# Calculated minimum optical phonon frequency and elastic constant C33 for crystals of three elements

For 9 crystals of three elements, the minimum optical phonon frequency and elastic constant C33 were calculated with MACE-MPA-0. The calculations were done in MACE. The table shows the results.

```
crystal              min. optical phonon at Γ (cm⁻¹)  C33 (GPa)
TaW2Mo (P4/mmm)                                132.0      533.5
LaSc2N3 (P-3m1)                                 95.3      355.0
Sc6InN7 (R-3m)                                  76.8      360.3
Co3Ni4Si4 (P3m1)                                73.0      297.8
TiTa3Ru2 (P4/mmm)                               69.0      242.8
Zn2SeS (P3m1)                                   63.0      123.7
Pt6PbSb (P4/mmm)                                47.8      224.1
CoAuSe2 (R3m)                                   32.0       89.6
Lu2In3Co (P6_3/mmc)                            -40.9      154.3
```

Of all crystals in the table, TaW2Mo has the highest minimum optical phonon frequency, at 132.0 cm⁻¹. Lu2In3Co has the lowest minimum optical phonon frequency, at -40.9 cm⁻¹. Most crystals with a higher minimum optical phonon frequency also show a higher elastic constant C33. This does not have to hold for every pair. The trend does not hold for LaSc2N3 and Sc6InN7. LaSc2N3 has a minimum optical phonon frequency of 95.3 cm⁻¹, while Sc6InN7 has 76.8 cm⁻¹. However, LaSc2N3 has an elastic constant C33 of 355.0 GPa, which is lower than the 360.3 GPa of Sc6InN7. A negative entry in this table should be read as an imaginary frequency. If a structure has an imaginary frequency, it is not stable in this form.